Maximum atomic spin moment and volume per atom of crystals that contain ruthenium

Below are 12 crystals that contain ruthenium. The maximum atomic spin moment and volume per atom shown for them are PBEsol results from VASP.

| crystal | max. spin moment of an atom (μB) | volume per atom (Å³) |
|---|---|---|
| Al5CoNi2Ru (Pmm2) | 1.0 | 14.76 |
| Ru6GeSn (R-3m) | 0.7 | 14.43 |
| La2ScRuO6 (I4/m) | 0.7 | 12.45 |
| Sr2CaRu3O9 (P4/mmm) | 1.2 | 11.85 |
| CoRu7 (Im-3m) | 1.5 | 13.41 |
| BaSrRu2O6 (Fm-3m) | 1.0 | 12.28 |
| CoRu7 (P-6m2) | 1.1 | 12.98 |
| La2Fe3Ru3Si4 (P2/m) | 1.4 | 15.34 |
| Ba2LaRuO6 (C2/m) | 1.9 | 15.31 |
| Ni2Pt2RhRu (C2) | 0.3 | 13.08 |
| Fe4Ru (Fmmm) | 2.4 | 11.70 |
| CoRuSi2 (P2_1) | 0.6 | 11.87 |

Fe4Ru has the largest maximum atomic spin moment here, 2.4 μB. Ni2Pt2RhRu has the smallest, 0.3 μB. Sorting by volume per atom does not sort the maximum atomic spin moment. The two look unrelated in this set of crystals.